# Table of outward shift of the neighbours and maximum gap near the Fermi level for point defects in crystals that contain germanium

This table gives calculated outward shift of the neighbours and maximum gap near the Fermi level for 14 point defects in crystals that contain germanium. The method is r2SCAN, and the calculations were done in VASP.

```
crystal     crystal structure                                             defect  mean outward shift of neighbours (Å)  max. gap near the Fermi level (eV)
HfGeO4                 P6_3mc                Ge-on-Hf antisite, cell of 36 atoms                                −0.177                                4.68
GeSnO4                   Cmmm                Ge-on-Sn antisite, cell of 24 atoms                                −0.103                                1.46
SiGe5N8                    Pm  Si-on-Ge antisite (site 2 of 5), cell of 28 atoms                                −0.083                                3.07
SiGe2SnO8                Imm2          O vacancy (site 3 of 4), cell of 35 atoms                                −0.082                                2.34
Si5GeN8                    Cc          N vacancy (site 4 of 8), cell of 27 atoms                                −0.070                                1.87
Si5GeSn2                 Cmm2                Si-on-Ge antisite, cell of 32 atoms                                −0.035                                0.40
HfGeSn2O8                Imm2  Hf-on-Sn antisite (site 1 of 2), cell of 36 atoms                                −0.001                                2.67
Hf2NiPtGe2              P-4m2                Pt-on-Hf antisite, cell of 24 atoms                                 0.000                                0.46
Si9Ge                     R3m  Ge-on-Si antisite (site 2 of 9), cell of 30 atoms                                 0.034                                0.71
Ge2Sb2Se5                   –         Sb-on-Ge antisite, sheet, cell of 36 atoms                                 0.057                                0.73
SiGeSnN4                   Pm  Ge-on-Si antisite (site 1 of 2), cell of 28 atoms                                 0.081                                2.15
Ge5SnN8                    Pm         Ge vacancy (site 4 of 5), cell of 27 atoms                                 0.084                                0.46
TiSi2GeO8                Immm                       Si vacancy, cell of 35 atoms                                 0.165                                1.68
HfGe2SnO8                 I-4  Hf-on-Ge antisite (site 1 of 2), cell of 24 atoms                                 0.203                                3.48
```

The maximum gap near the Fermi level does not follow the outward shift of the neighbours in any consistent way here. Splitting the table helps here. The 6 crystals that contain oxygen have a mean maximum gap near the Fermi level of 2.72 eV, the others one of 1.23 eV.